The table lists mean nearest-neighbour distance and minimum direct gap for 9 single layers. All values were calculated with LDA in SIESTA 5.4.2.

| crystal | mean nearest-neighbour distance (Å) | minimum direct gap (eV) |
|---|---|---|
| Ga2In2SeS3 | 2.388 | 2.2 |
| GeSe | 2.539 | 1.0 |
| GaInSe2 | 2.545 | 1.7 |
| ZrSn3S8 | 2.558 | 1.1 |
| In2S3 | 2.564 | 1.1 |
| Zr3Se5S | 2.618 | 0.6 |
| ScInSe3 | 2.642 | 2.0 |
| GeTe | 2.722 | 0.8 |
| BiSbI6 | 3.022 | 2.4 |

BiSbI6 has the largest mean nearest-neighbour distance in the table, 3.022 Å. Ga2In2SeS3 has the smallest mean nearest-neighbour distance, 2.388 Å. Across these rows, minimum direct gap and mean nearest-neighbour distance vary without a clear pattern.